This page collects calculated density, density of states near the Fermi level and volume per atom for 8 crystals of two elements. The calculations used r2SCAN+D3(BJ) as implemented in GPAW.

<table>
<tr><th>crystal</th><th>density (g/cm³)</th><th>DOS within 0.2 eV of the Fermi level (states/eV per atom)</th><th>volume per atom (Å³)</th></tr>
<tr><td>HgF (rock salt)</td><td>10.441</td><td>0.420</td><td>17.46</td></tr>
<tr><td>GeP (R3m)</td><td>3.945</td><td>0.021</td><td>21.80</td></tr>
<tr><td>TaSe2 (R-3m)</td><td>8.407</td><td>0.534</td><td>22.31</td></tr>
<tr><td>MgAg (CsCl type)</td><td>6.250</td><td>0.260</td><td>17.56</td></tr>
<tr><td>Li3Ga2 (R-3m)</td><td>3.642</td><td>0.174</td><td>14.61</td></tr>
<tr><td>PbI4 (P-43m)</td><td>5.259</td><td>0.743</td><td>45.14</td></tr>
<tr><td>LaPb3 (Cu3Au type)</td><td>10.676</td><td>0.629</td><td>29.57</td></tr>
<tr><td>ZnAl (WC type)</td><td>5.073</td><td>0.319</td><td>15.12</td></tr>
</table>

The volume per atom mostly follows the density of states near the Fermi level. A crystal whose density of states near the Fermi level is higher usually also has a larger volume per atom. ZnAl goes against this tendency. Its density of states near the Fermi level is higher than that of GeP (0.319 states/eV per atom against 0.021 states/eV per atom), yet its volume per atom is smaller (15.12 Å³ against 21.80 Å³). The volume per atom is largest for PbI4 and smallest for Li3Ga2, with values of 45.14 Å³ and 14.61 Å³.